Density of states near the Fermi level, degree of spin polarisation near the Fermi level and net spin moment per atom of crystals of space group R-3m that contain nickel

The following table gives calculated density of states near the Fermi level, degree of spin polarisation near the Fermi level and net spin moment per atom for 6 crystals of space group R-3m that contain nickel. The calculations used r2SCAN and were carried out with VASP. Structural relaxation was carried out separately, with PBE, before the properties were computed. The mean atomic mass is determined by the formula and is therefore independent of the method used.

```
crystal     mean atomic mass (u)  DOS within 0.2 eV of the Fermi level (states/eV per atom)  degree of spin polarisation (%)  net moment per atom (μB)
Al4CoNi2Ru                  48.2                                                       0.23                               27                     0.204
Fe4Ni                       56.4                                                       0.63                               59                     2.399
FeNi                        57.3                                                       0.93                               70                     1.744
FeNi3                       58.0                                                       0.96                               71                     1.222
Fe5Ni3Pt2                   84.5                                                       1.06                               70                     1.874
CrNi3                       57.0                                                       1.30                               39                     0.431
```

A higher degree of spin polarisation near the Fermi level goes, for most of the crystals, with a higher mean atomic mass. One case that departs from this is Fe4Ni, whose degree of spin polarisation near the Fermi level of 59 % exceeds the 39 % of CrNi3, while its mean atomic mass of 56.4 u is lower than the 57.0 u of CrNi3. Although their degree of spin polarisation near the Fermi level is almost equal, 71 % for FeNi3 and 70 % for Fe5Ni3Pt2, the mean atomic mass differs markedly: 58.0 u against 84.5 u. Of the crystals listed, FeNi3 has the highest degree of spin polarisation near the Fermi level (71 %) and Al4CoNi2Ru the lowest (27 %).